Here we collect 11 crystals of space group P3m1 together with their transverse speed of sound and elastic constant C11. Every value was calculated with EAM, using LAMMPS.

| crystal | transverse speed of sound (km/s) | C11 (GPa) |
|---|---|---|
| Ti2TaW3 | 2.518 | 319 |
| Fe2Co5Pt3 | 2.051 | 256 |
| AlCuAg2 | 1.985 | 166 |
| Fe2Co5Ni3 | 2.618 | 255 |
| NiCuPt | 1.890 | 259 |
| Al6NiCuPt2 | 1.285 | 106 |
| Co3Ni2Pd | 2.610 | 277 |
| Fe2Co5Pd3 | 2.374 | 243 |
| AlCoNi | 3.189 | 317 |
| Co3Ni2Pd5 | 2.266 | 259 |
| Co3NiPt | 1.691 | 228 |

The transverse speed of sound is highest for AlCoNi, at 3.189 km/s, and lowest for Al6NiCuPt2, at 1.285 km/s. There is a tendency for the elastic constant C11 and the transverse speed of sound to rise together: crystals with a higher elastic constant C11 usually have a higher transverse speed of sound. NiCuPt and Fe2Co5Pd3 go against this. Although NiCuPt has the higher elastic constant C11 of the two (259 GPa and 243 GPa), its transverse speed of sound of 1.890 km/s is lower than the 2.374 km/s of Fe2Co5Pd3. A clear trend appears in Fe2Co5Ni3 2.618 km/s, Fe2Co5Pd3 2.374 km/s, Fe2Co5Pt3 2.051 km/s: as one element moves down its group, the transverse speed of sound goes down at each step.